Calculated values of the minimum direct gap and effective hole mass follow for 7 crystals that contain phosphorus. The method is LDA, and the program is CP2K. Before these calculations, the structures were relaxed with PBE. The column of mean atomic mass is derived from the formula and is not a result of the calculations.

| crystal | mean atomic mass (u) | minimum direct gap (eV) | hole mass (mₑ) |
|---|---|---|---|
| AlGaBP3 (P3m1) | 33.4 | 0.7 | 0.32 |
| Al7As5P2 (R3m) | 44.7 | 1.8 | 0.26 |
| Zn2P2O7 (C2/m) | 27.7 | 3.9 | 1.40 |
| Al5AsP4 (R3m) | 33.4 | 2.2 | 0.39 |
| B6PN5 (Cm) | 13.8 | 2.1 | 0.35 |
| Al3Ga3AsP5 (Pmm2) | 43.3 | 1.4 | 0.25 |
| Al3Ga2As2P3 (Imm2) | 46.3 | 1.6 | 0.22 |

- In most cases, a crystal whose mean atomic mass is higher has a smaller effective hole mass.
- Compare Al7As5P2 with Al3Ga3AsP5: the mean atomic mass is 44.7 u and 43.3 u, so Al7As5P2 has the higher mean atomic mass. The effective hole mass of Al7As5P2 (0.26 mₑ) is nevertheless larger than that of Al3Ga3AsP5 (0.25 mₑ).
- Of the crystals in the table, 4 contain arsenic. Their mean effective hole mass is 0.28 mₑ, against 0.69 mₑ for the remaining ones.
- In the table, Zn2P2O7 has the largest effective hole mass, at 1.40 mₑ, and Al3Ga2As2P3 has the smallest effective hole mass, at 0.22 mₑ.